Films with (001) faces: electron affinity, ionisation energy and band gap

The table below covers 19 films with (001) faces. For each one it gives the electron affinity, ionisation energy and band gap as I computed them with HSE06 in VASP. For the structures I used PBE relaxations done in advance, with a different method from the one used here.

```
crystal       crystal structure                    film  electron affinity (eV)  ionisation energy (eV)  band gap (eV)
CsCl(001)             rock salt                  10.6 Å                    0.98                     6.7          5.748
Ba2TiO4(001)             I4/mmm                   6.7 Å                    1.01                     4.2          3.182
LiCl(001)             rock salt                  10.3 Å                    1.04                     8.1          7.039
ZrTiO4(001)                P2_1                  10.3 Å                    1.37                     5.3          3.882
CsGaS2(001)                C2/c                   5.5 Å                    1.87                     5.7          3.797
AlPO4(001)                 P2_1                   4.5 Å                    2.29                     9.6          7.311
ScAlO3(001)                Pnma                   9.9 Å                    2.29                     7.4          5.140
Mg2ZnO3(001)               Immm                  18.1 Å                    2.58                     5.5          2.890
PbS(001)              rock salt                  12.0 Å                    2.95                     4.9          1.946
Si3Ge(001)                 Cmcm         7.8 Å, H-capped                    3.21                     5.1          1.909
SnSe(001)             rock salt                   6.0 Å                    3.30                     4.4          1.145
PbTe(001)             rock salt                  19.7 Å                    3.51                     5.1          1.541
SiO2(001)                     –  8 Å, Si at the surface                    3.88                     8.2          4.288
CsI3(001)                  Pnma                  10.5 Å                    3.92                     6.8          2.836
TiO2(001)                  C2/m                  19.0 Å                    3.98                     7.9          3.960
GaN(001)              rock salt                  10.7 Å                    4.41                     5.3          0.892
TiS2(001)                 Fd-3m                   9.8 Å                    5.50                     6.4          0.944
GeSnO4(001)                P2/c                   5.1 Å                    5.50                     9.8          4.303
GeO2(001)                     –   9 Å, O at the surface                    5.74                     9.3          3.567
```

In general, the band gap and the ionisation energy go up together here. Where the band gap is larger, the ionisation energy tends to be higher too. It doesn't hold for every pair. For Ba2TiO4(001) I get a band gap of 3.182 eV and an ionisation energy of 4.2 eV, for TiS2(001) a band gap of 0.944 eV and an ionisation energy of 6.4 eV, so Ba2TiO4(001) has the larger band gap but its ionisation energy is lower. The band gap ranges from 0.892 eV for GaN(001) up to 7.311 eV for AlPO4(001).